### Table of maximum zone-centre phonon frequency without LO shift, minimum optical phonon frequency and density for crystals that contain chromium

For 13 crystals that contain chromium, I ran PET-MAD-S 1.6 calculations in UPET 0.3.1 and collected the maximum zone-centre phonon frequency without LO shift, minimum optical phonon frequency and density in the table below.

\begin{tabular}{lrrrr}
\hline
crystal & structure & max. phonon at Γ, no LO shift (cm⁻¹) & min. optical phonon at Γ (cm⁻¹) & density (g/cm³) \\
\hline
CrW2O9 & Cmmm & 921 & -684.6 & 5.50 \\
CrMoO6 & Cmmm & 940 & -595.7 & 3.69 \\
ZrCrO5 & Pm & 859 & -569.8 & 4.34 \\
Cr3MoO12 & P4mm & 1034 & -365.9 & 3.31 \\
CrWTeO9 & P3m1 & 1007 & -312.2 & 5.43 \\
CrMoO6 & P4mm & 1020 & -248.0 & 3.69 \\
CrW3O12 & Pmm2 & 1024 & -218.7 & 6.09 \\
Cr3Ir & Pm-3n & 227 & -71.2 & 11.75 \\
Cr2Tl & I4/mmm & 278 & 70.9 & 11.12 \\
HfCrFe2 & P4/mmm & 290 & 92.0 & 10.95 \\
HfCr2 & cubic Laves & 310 & 140.3 & 10.61 \\
LiCrRu2 & Heusler & 507 & 154.1 & 8.90 \\
CrSi2 & P6\_422 & 471 & 206.0 & 5.14 \\
\hline
\end{tabular}

Cr3MoO12 sits at the low end with a density of 3.31 g/cm³, and Cr3Ir at the high end with 11.75 g/cm³. The maximum zone-centre phonon frequency without LO shift and the density tend to move in opposite directions in this table. The trend breaks for CrW3O12 and ZrCrO5. Although CrW3O12 has the higher maximum zone-centre phonon frequency without LO shift of the two (1024 cm⁻¹ and 859 cm⁻¹), its density is higher, at 6.09 g/cm³ against 4.34 g/cm³. The trend also fails for CrW2O9 and CrSi2. For CrW2O9 the maximum zone-centre phonon frequency without LO shift is 921 cm⁻¹, against 471 cm⁻¹ for CrSi2, so its maximum zone-centre phonon frequency without LO shift is higher. Its density, however, is higher: 5.50 g/cm³ compared with 5.14 g/cm³. Of these crystals, 7 contain oxygen. Their mean density is 4.58 g/cm³, while the others have a mean of 9.74 g/cm³. Read the negative values in the phonon table as imaginary frequencies. An imaginary frequency tells you the structure is not stable in this form.